# Crystals of space group R3m that contain sulfur: band gap and mean nearest-neighbour distance

Calculated with PBEsol in VASP, the band gap and mean nearest-neighbour distance of 8 crystals of space group R3m that contain sulfur are summarized in the following table.

| crystal | band gap (eV) | mean nearest-neighbour distance (Å) |
|---|---|---|
| Pt4TeS7 | 0.82 | 2.3939 |
| BiSbTe2S | 0.00 | 2.9400 |
| LiBS2 | 0.86 | 1.9594 |
| Hg4SnTeS4 | 0.00 | 2.7426 |
| NaVS2 | 0.00 | 2.5212 |
| KBS2 | 0.32 | 2.1120 |
| Hg5SeS4 | 0.00 | 2.5601 |
| CaMgSO | 2.09 | 2.4108 |

There is a clear tendency for the mean nearest-neighbour distance to be smaller in crystals whose band gap is larger. For CaMgSO and KBS2, the trend does not hold: the band gap is 2.09 eV for CaMgSO and 0.32 eV for KBS2, whereas the mean nearest-neighbour distance is 2.4108 Å and 2.1120 Å, respectively, so the mean nearest-neighbour distance of CaMgSO is larger.